Lattice parameter a, net spin moment per atom and density of states near the Fermi level in a set of crystals of space group Pmmm

For 12 crystals of space group Pmmm, the lattice parameter a, net spin moment per atom and density of states near the Fermi level were calculated with LDA, using VASP 6.6.1, and the results are collected in the following table.

| crystal | a (Å) | net moment per atom (μB) | DOS within 0.2 eV of the Fermi level (states/eV per atom) |
|---|---|---|---|
| TaCoNiRu | 3.626 | 0.13 | 1.02 |
| MnFeNi4Pt2 | 3.587 | 1.12 | 0.99 |
| FeCoNi4Pt2 | 3.581 | 0.95 | 1.36 |
| Fe2Ni2Pd3Rh | 3.572 | 1.11 | 0.96 |
| TiMn2AuO4 | 2.971 | 1.16 | 0.23 |
| Mn2FeAuO4 | 2.956 | 1.29 | 0.80 |
| Mn2NiAuO4 | 2.916 | 1.09 | 0.51 |
| Mn2CoAuO4 | 2.914 | 1.13 | 0.41 |
| VMn2AuO4 | 2.901 | 1.30 | 0.54 |
| LiCdCo4Au2 | 2.652 | 0.75 | 1.22 |
| Fe2PdPt | 2.646 | 1.54 | 0.70 |
| Co2NiPt | 2.564 | 1.07 | 1.17 |

The net spin moment per atom is largest for Fe2PdPt, at 1.54 μB, and smallest for TaCoNiRu, at 0.13 μB. The density of states near the Fermi level and the net spin moment per atom tend to move in opposite directions: where the density of states near the Fermi level is higher, the net spin moment per atom is usually smaller. Not every pair follows this pattern. For Mn2FeAuO4 the density of states near the Fermi level is 0.80 states/eV per atom and for Mn2NiAuO4 it is 0.51 states/eV per atom, so Mn2FeAuO4 has the higher density of states near the Fermi level, yet the net spin moment per atom of Mn2FeAuO4, 1.29 μB, is larger than the 1.09 μB of Mn2NiAuO4. The 5 crystals that contain cobalt have a mean net spin moment per atom of 0.81 μB, while the others have one of 1.23 μB.